Point defects in crystals that contain tin: defect formation energy and maximum gap near the Fermi level

The table below gives the defect formation energy and maximum gap near the Fermi level of 11 point defects in crystals that contain tin, calculated with PBEsol in Quantum ESPRESSO.

\begin{tabular}{lrrrr}
\hline
crystal & crystal structure & defect & defect formation energy (eV) & max. gap near the Fermi level (eV) \\
\hline
GeSnO4 & Pmn2\_1 & O vacancy (next to 2 Ge and 1 Sn), cell of 23 atoms & 4.3 & 0.8 \\
HfSnS4 & Imma & S vacancy (next to 1 Hf and 2 Sn), cell of 23 atoms & 1.3 & 0.2 \\
HfSiSn2O8 & Cmm2 & O vacancy (site 1 of 4), cell of 23 atoms & 4.3 & 1.6 \\
Mg2GeSnO6 & R3 & Sn-on-Ge antisite, cell of 40 atoms & 0.5 & 3.2 \\
Na4SnO3 & Cc & O vacancy (site 2 of 3), cell of 31 atoms & 4.3 & 1.2 \\
SiSnC2 & P6\_3mc & Cu interstitial, cell of 33 atoms & 4.0 & 1.2 \\
SnPb4TeSe4 & R3m & Pb vacancy (site 2 of 4), cell of 29 atoms & 1.8 & 0.4 \\
SiGe2SnO8 & Cmmm & Li interstitial, cell of 25 atoms & 0.1 & 2.0 \\
Ge2SnN4 & Imma & Ge-on-Sn antisite, cell of 28 atoms & -0.9 & 0.8 \\
SiGeSn2O8 & Pm & O vacancy (site 2 of 8), cell of 47 atoms & 4.6 & 1.0 \\
ZnSnO3 & R32 & Sn vacancy, cell of 39 atoms & 9.9 & 1.2 \\
\hline
\end{tabular}

In this table the maximum gap near the Fermi level and the defect formation energy vary without any obvious connection to one another. At 9.9 eV, the defect formation energy of the Sn vacancy in ZnSnO3 exceeds that of every other entry, and at -0.9 eV, the defect formation energy of the Ge-on-Sn antisite in Ge2SnN4 is below all the rest. The defects are neutral, and their energies are for atoms exchanged with the pure elements.